Computed density, volume per atom and band gap for crystals of space group I-4

The density, volume per atom and band gap reported here for 12 crystals of space group I-4 are calculated values. I obtained them with PBEsol, as implemented in GPAW, and list them in the table. The mean atomic mass follows from the formula and does not depend on the calculations.

```
crystal     mean atomic mass (u)  density (g/cm³)  volume per atom (Å³)  band gap (eV)
Al4AsP3O16                  22.2            2.333                  15.8           5.02
BaZrHfSnO6                  62.2            7.356                  14.0           2.64
GeSnS4                      53.3            3.478                  25.4           1.97
GaCuI4                     106.8            4.958                  35.8           1.62
Sc2CuAgS4                   48.7            3.727                  21.7           1.29
GeSnSe4                     84.5            4.931                  28.5           1.15
MnGa2S4                     46.1            3.607                  21.2           0.87
HfCuAgHgS4                  84.8            6.359                  22.2           0.64
TlGe2SbN4                   65.9            7.487                  14.6           0.00
SiGe5Sn2                    78.6            5.198                  25.1           0.00
Cu2HgSnSe4                  95.3            6.521                  24.3           0.00
GeSnTe4                    117.0            5.782                  33.6           0.00
```

Crystals with a higher mean atomic mass tend to have a larger volume per atom as well, although the trend is not strict. I find a departure from this tendency in BaZrHfSnO6 and MnGa2S4. The mean atomic mass is 62.2 u for BaZrHfSnO6 and 46.1 u for MnGa2S4, so it is higher for BaZrHfSnO6, yet the volume per atom of BaZrHfSnO6, 14.0 Å³, is smaller than the 21.2 Å³ of MnGa2S4. In the series GeSnS4 25.4 Å³, GeSnSe4 28.5 Å³, GeSnTe4 33.6 Å³, where only one element changes down a group, the volume per atom rises at every step.